Using GPAW with PBE, we obtained the substitution energy, density of states near the Fermi level, maximum atomic spin moment and distance to the site's neighbours of 9 manganese-doped crystals, listed in the table below.

| crystal | crystal structure | defect | substitution energy (eV) | DOS within 0.4 eV of the Fermi level (states/eV per atom) | max. spin moment of an atom (μB) | mean distance to neighbours (Å) |
|---|---|---|---|---|---|---|
| HfC | rock salt | Mn-doped, cell of 32 atoms | 3.69 | 0.2 | 2.573 | 2.271 |
| ZrTa4C5 | R-3m | Mn-doped, cell of 40 atoms | 3.56 | 0.3 | 2.502 | 2.234 |
| VB2 | P6/mmm | Mn-doped, cell of 24 atoms | 1.71 | 0.4 | 1.843 | 2.298 |
| CoSi2 | fluorite | Mn-doped, cell of 24 atoms | 1.28 | 0.4 | 1.294 | 2.361 |
| MoSiGe | I4mm | Mn-doped, cell of 27 atoms | 1.00 | 0.2 | 0.818 | 2.646 |
| YGa5Co | P4/mmm | Mn-doped, cell of 28 atoms | 0.68 | 0.4 | 1.478 | 2.490 |
| Mo | bcc | Mn-doped, cell of 32 atoms | 0.41 | 0.7 | 2.490 | 2.733 |
| WMoSi2Ge2 | P4mm | Mn-doped, cell of 24 atoms | 0.37 | 0.2 | 0.973 | 2.647 |
| MgFeB4 | P6/mmm | Mn-doped, cell of 24 atoms | -0.01 | 0.4 | 2.291 | 2.418 |

The distance to the site's neighbours and the substitution energy tend to move in opposite directions. Where the distance to the site's neighbours is larger, the substitution energy is mostly lower. Compare Mn-doped MoSiGe and Mn-doped MgFeB4: the distance to the site's neighbours is 2.646 Å for Mn-doped MoSiGe and 2.418 Å for Mn-doped MgFeB4, while the substitution energy is 1.00 eV and -0.01 eV. Against the tendency, the substitution energy of Mn-doped MoSiGe is higher. Of all entries, Mn-doped Mo has the largest distance to the site's neighbours, 2.733 Å, and Mn-doped ZrTa4C5 the smallest, 2.234 Å. The pure elements serve as the source and sink of atoms for the defect energies, and the defects carry no charge.